Calculated mean nearest-neighbour distance and surface energy of films that contain tin

The table holds calculated mean nearest-neighbour distance and surface energy of 19 films that contain tin. Method: PET-MAD-S 1.6. Program: UPET.

| crystal | crystal structure | film | mean nearest-neighbour distance (Å) | surface energy (J/m²) |
|---|---|---|---|---|
| CdSnTeSe(11-20) | R3m | 4.3 Å | 2.69 | 0.135 |
| PdSn(010) | Pnma | 8.0 Å | 2.66 | 1.105 |
| ZnSnO3(11-20) | R3c | 5.4 Å | 1.95 | 1.464 |
| Sn2SeS(11-20) | R-3m | 4.1 Å | 2.66 | 0.119 |
| Al2CdSnSb4(010) | Cm | 4.5 Å | 2.66 | 0.461 |
| GaSnTe2(110) | P4/mmm | 12.2 Å | 2.90 | 0.190 |
| SnPb2Se3(100) | Immm | 10.7 Å | 2.92 | 0.460 |
| AuSn3(110) | P4/mmm | 8.4 Å | 2.81 | 0.506 |
| HfSn2(0001) | P6_222 | 7.6 Å | 2.99 | 1.316 |
| WSnTe2S2(110) | Imm2 | 16.1 Å | 2.54 | 0.322 |
| SnF2(001) | P4_12_12 | 10.2 Å | 2.08 | 0.181 |
| SnTe(110) | rock salt | 11.3 Å | 3.07 | 0.390 |
| CdAg2Sn(010) | P2_1/m | 7.2 Å | 2.92 | 0.646 |
| Ge2SnTe2Se(010) | P3m1 | 4.2 Å | 2.72 | 0.218 |
| CuAuSn2(010) | Imm2 | 5.2 Å | 2.63 | 0.985 |
| MgCuSn(110) | half-Heusler | 8.8 Å | 2.63 | 1.061 |
| HfSn(001) | P2_13 | 11.2 Å | 2.93 | 1.410 |
| SnS2(001) | Fd-3m | 5.2 Å | 2.47 | 0.392 |
| SnC(001) | Pnnm | 5.3 Å | 1.81 | 0.634 |

The surface energy varies without clear relation to the mean nearest-neighbour distance. The mean nearest-neighbour distance is almost equal for Sn2SeS(11-20) (2.66 Å) and CuAuSn2(010) (2.63 Å). The surface energy is not: 0.119 J/m² for Sn2SeS(11-20), 0.985 J/m² for CuAuSn2(010). SnTe(110) has the largest mean nearest-neighbour distance in the table, 3.07 Å. The smallest mean nearest-neighbour distance belongs to SnC(001), with 1.81 Å.